## Density of states near the Fermi level, work function and surface energy of films that contain lithium

Listed below are the density of states near the Fermi level, work function and surface energy of 8 films that contain lithium, as calculated using PBEsol and the VASP 6.6.1 code.

| crystal | crystal structure | film | DOS within 0.2 eV of the Fermi level (states/eV per atom) | work function (eV) | surface energy (J/m²) |
|---|---|---|---|---|---|
| CaLi2(100) | I4/mmm | 9.5 Å | 0.8 | 3.009 | 0.544 |
| LiOsO3(11-20) | R-3c | 5.1 Å | 0.6 | 5.121 | 1.391 |
| Li4MgHg2Ge(11-20) | R3m | 11.4 Å | 0.3 | 3.687 | 0.714 |
| LiB2C4(010) | Amm2 | 7.9 Å | 0.5 | 5.926 | 3.640 |
| Li5Mg(11-20) | P-6m2 | 4.6 Å | 0.7 | 2.990 | 0.576 |
| LiHg(110) | CsCl type | 9.2 Å | 0.4 | 3.606 | 0.629 |
| LiC6(10-10) | P6/mmm | 14.9 Å | 0.2 | 5.550 | 4.100 |
| LiBi(110) | P4/mmm | 7.1 Å | 0.5 | 4.248 | 0.488 |

The surface energy is highest for LiC6(10-10) (4.100 J/m²) and lowest for LiBi(110) (0.488 J/m²). The surface energy tends to be higher where the work function is larger, although the trend is not strict. An exception is LiBi(110): its work function (4.248 eV) is larger than that of Li5Mg(11-20) (2.990 eV), yet its surface energy (0.488 J/m²) is lower than that of Li5Mg(11-20) (0.576 J/m²).